We run PW91 calculations in SIESTA 5.4.2 on 6 crystals of space group Pm that contain germanium and collect their lattice parameter c and density of states near the Fermi level in the table below.

| crystal | c (Å) | DOS within 0.2 eV of the Fermi level (states/eV per atom) |
|---|---|---|
| Co3NiSi3Ge | 5.944 | 0.463 |
| Ni2Pd2Si3Ge | 5.995 | 0.320 |
| Ni2Pd2SiGe3 | 6.037 | 0.345 |
| Si2GeC | 6.221 | 0.061 |
| Ni2Ru2Si3Ge | 6.308 | 0.366 |
| NiRu3Si3Ge | 6.379 | 0.417 |

In this table, density of states near the Fermi level and lattice parameter c don't track each other in any clear way. NiRu3Si3Ge has the largest lattice parameter c in the table, 6.379 Å, and Co3NiSi3Ge has the smallest, 5.944 Å.